For 14 crystals that contain iodine, the formation energy and Fermi velocity listed here come from calculations with PBEsol, carried out in VASP. The mean atomic mass shown alongside follows from the formula alone and is not a calculated result.

| crystal | structure | mean atomic mass (u) | formation energy (eV/atom) | mean Fermi velocity (×10⁵ m/s) |
|---|---|---|---|---|
| NaTiIN | R3m | 53 | −0.84 | 1.9 |
| KI3 | I4/mmm | 105 | −0.84 | 6.6 |
| RbI3 | I4/mmm | 117 | −0.82 | 4.8 |
| CsI3 | I4/mmm | 128 | −0.81 | 3.6 |
| CaTiAsI | Pmm2 | 72 | −0.58 | 1.6 |
| MgCuPI | Pmm2 | 61 | −0.28 | 3.4 |
| Zn2AsI | R-3m | 83 | −0.17 | 6.7 |
| Hg2SbI | P3m1 | 162 | −0.09 | 6.8 |
| Hg2BiI | P3m1 | 184 | −0.08 | 6.1 |
| AlI | NiAs type | 77 | −0.06 | 5.6 |
| AuSbAsI | R3m | 130 | 0.01 | 5.8 |
| NiAgPI | R3m | 81 | 0.05 | 3.4 |
| Pb2IN | R-3m | 139 | 0.06 | 4.8 |
| Co2IN | P3m1 | 65 | 0.27 | 2.2 |

There is a general trend linking the two properties. Crystals whose Fermi velocity is higher mostly have a mean atomic mass that is higher too. Not every crystal follows suit. Although Zn2AsI exceeds Pb2IN in Fermi velocity, with 6.7 ×10⁵ m/s against 4.8 ×10⁵ m/s, its mean atomic mass of 83 u is lower than that of Pb2IN, which is 139 u. A near tie in Fermi velocity (6.7 ×10⁵ m/s for Zn2AsI, 6.8 ×10⁵ m/s for Hg2SbI) does not carry over to the mean atomic mass, which is 83 u for Zn2AsI and 162 u for Hg2SbI.